**Table of band gaps for crystals with the wurtzite structure**

Calculations with PBE in FLEUR yield the band gaps of the 7 crystals with the wurtzite structure in the table. Before these calculations, the structures were relaxed with r2SCAN. Only the mean atomic mass is taken directly from the formula. With PBE, calculated band gaps usually fall below measured values.

| crystal | band gap (eV) | mean atomic mass (u) |
|---|---|---|
| PtGe | 0.00 | 133.9 |
| HgSe | 0.00 | 139.8 |
| InN | 0.00 | 64.4 |
| InP | 0.66 | 72.9 |
| BP | 1.03 | 20.9 |
| GaP | 1.38 | 50.3 |
| AlP | 1.95 | 29.0 |

The band gap follows no single direction in the series BP 1.03 eV, AlP 1.95 eV, GaP 1.38 eV, InP 0.66 eV, where one element moves down its group. A higher mean atomic mass mostly goes with a smaller band gap. The tendency does not hold for InP and InN: the mean atomic mass of InP is higher (72.9 u against 64.4 u), but its band gap, 0.66 eV, is larger than that of InN, 0.00 eV. The 4 crystals that contain phosphorus have a mean band gap of 1.25 eV, the others one of 0.00 eV.